# Mean nearest-neighbour distance and surface energy: calculated values for films that contain nitrogen

For 11 films that contain nitrogen, the mean nearest-neighbour distance and surface energy were calculated with r2SCAN in the unnamed plane-wave code. The results are listed in the table below.

| crystal | crystal structure | film | mean nearest-neighbour distance (Å) | surface energy (J/m²) |
|---|---|---|---|---|
| Ti2N(110) | I4_1/amd | 10.2 Å | 2.01 | 2.949 |
| Hf2CN4(11-20) | P-3m1 | 7.0 Å | 1.69 | 1.477 |
| AlGaAsN(11-20) | P3m1 | 7.0 Å | 2.00 | 0.052 |
| YSc2N3(001) | Cmcm | 11.7 Å | 2.21 | 1.134 |
| WN(10-10) | wurtzite | 5.0 Å | 1.90 | 1.132 |
| TiN(110) | rock salt | 7.4 Å | 2.02 | 3.018 |
| GaAgBrN(11-20) | R3m | 5.0 Å | 2.08 | 0.620 |
| NbN(11-20) | WC type | 10.4 Å | 2.17 | 3.183 |
| MoN(11-20) | P6_3/mmc | 5.6 Å | 2.07 | 2.462 |
| ZrHfTiN3(010) | Imm2 | 9.0 Å | 2.14 | 1.576 |
| Sc3AlN4(010) | C2/m | 4.7 Å | 2.01 | 3.104 |

Here the surface energy and the mean nearest-neighbour distance do not vary together in any recognizable way. NbN(11-20) has the highest surface energy in the table (3.183 J/m²). The lowest surface energy is found for AlGaAsN(11-20) (0.052 J/m²).